The following table holds calculated band gap, volume per atom and density for 14 crystals that contain selenium. The calculations used HSE06 and were run in VASP 6.6.1.

| crystal | band gap (eV) | volume per atom (Å³) | density (g/cm³) |
|---|---|---|---|
| Na2TiZnSe3S (Cm) | 1.61 | 24.47 | 3.63 |
| Ge2TeSe (R3m) | 0.77 | 25.25 | 5.78 |
| Hf3TiSe8 (P1) | 1.11 | 21.95 | 7.66 |
| AlCuSe2 (P6_3/mmc) | 1.89 | 21.96 | 4.70 |
| ZnIn2Se4 (P-42m) | 1.85 | 27.58 | 5.25 |
| Mg2Zn3Se4S (R3m) | 2.74 | 23.64 | 4.16 |
| Mg4Se3S (P-43m) | 3.73 | 25.30 | 3.00 |
| TiSe2 (Pca2_1) | 0.67 | 20.07 | 5.68 |
| ZnCd3Te2SeS (Pm) | 0.82 | 29.56 | 5.40 |
| HgPb5Se2S4 (P-6m2) | 0.61 | 32.62 | 6.46 |
| Ge4Te3Se (Cm) | 0.62 | 26.54 | 5.88 |
| CdCu2GeSe4 (I-4) | 1.02 | 23.49 | 5.55 |
| ZnHgSeS (P3m1) | 1.23 | 24.54 | 6.38 |
| CdSe (zinc blende) | 1.50 | 29.05 | 5.47 |

Of the crystals in the table, Mg4Se3S has the largest band gap, 3.73 eV, and HgPb5Se2S4 the smallest band gap, 0.61 eV. The density and the band gap mostly move in opposite directions: crystals with a higher density usually show a smaller band gap. Hf3TiSe8 and TiSe2 depart from this pattern. The density is higher for Hf3TiSe8 (7.66 g/cm³) than for TiSe2 (5.68 g/cm³), yet the band gap of Hf3TiSe8, at 1.11 eV, is larger than the 0.67 eV found for TiSe2. The mean band gap is 0.74 eV for the 3 crystals that contain tellurium and 1.63 eV for the others.

The calculations say nothing about whether each of these crystals can be made. Some of them have so far existed only on paper.